Calculations with PET-OMat-S, carried out in UPET, provide the elastic constant C11, density, lattice thermal conductivity at 300 K and elastic constant C13 of the 10 crystals that contain arsenic listed below.

```
crystal	structure	C11 (GPa)	density (g/cm³)	lattice thermal conductivity at 300 K (W/(m K))	C13 (GPa)
Al4Sb3As	P3m1	93	3.991	23.23	24
CaMg2As2	P-3m1	99	3.333	5.37	24
In3AsP2	I-4m2	99	4.847	31.80	41
In7As6P	R3m	90	5.217	17.57	26
AlGaBAs3	P3m1	133	4.510	20.09	39
Ga3InSb2As2	P3m1	87	5.241	13.60	20
Al3AsP2	P3m1	144	2.774	47.28	38
Al2InSb2As	I-4m2	89	4.538	10.67	38
Al2InAsP2	I-4m2	129	3.607	27.14	52
Ga7Sb2As2P3	R3m	109	4.779	11.39	29
```

The density tends to decrease as the elastic constant C11 increases. Crystals whose elastic constant C11 is higher mostly show a lower density. One exception is AlGaBAs3, compared with CaMg2As2. Although the elastic constant C11 of AlGaBAs3 is higher (133 GPa against 99 GPa), its density (4.510 g/cm³) is higher than that of CaMg2As2 (3.333 g/cm³). At 144 GPa, the elastic constant C11 of Al3AsP2 is the highest in this set. That of Ga3InSb2As2, at 87 GPa, is the lowest.